The table lists the minimum optical phonon frequency and elastic constant C13 of 10 crystals that contain tin, calculated with rigid-ion Morse in LAMMPS 22 Jul 2025.

| crystal | structure | min. optical phonon at Γ (cm⁻¹) | C13 (GPa) |
|---|---|---|---|
| ZrMn2SnO6 | R3 | 135.61 | 123.7 |
| ZnSnO3 | R32 | 113.88 | 97.6 |
| BaSr2Sn3O9 | P-3m1 | 98.63 | 93.5 |
| Ba4Zr3SnO12 | P4/mmm | 64.60 | 86.7 |
| SiGeSn2O8 | I-4 | 44.88 | 83.3 |
| BaFe2SnO6 | R3 | 115.50 | 80.9 |
| SrZnSn2O6 | P4/mmm | -115.21 | 80.3 |
| Li8SnO6 | P6_3cm | 57.91 | 75.9 |
| BaCaSn2O6 | P4mm | 15.80 | 75.4 |
| SnSiO4 | P-3m1 | -218.18 | 70.3 |

Of the crystals in the table, ZrMn2SnO6 has the highest minimum optical phonon frequency, 135.61 cm⁻¹, and SnSiO4 the lowest minimum optical phonon frequency, -218.18 cm⁻¹. In most cases, where the minimum optical phonon frequency is higher, the elastic constant C13 is higher too. The tendency does not hold for BaFe2SnO6 and BaSr2Sn3O9. Although BaFe2SnO6 has a higher minimum optical phonon frequency (115.50 cm⁻¹, compared with 98.63 cm⁻¹), its elastic constant C13 is lower: 80.9 GPa against 93.5 GPa.

Negative entries in the table denote imaginary frequencies. Their presence shows that the structure is not stable in this form.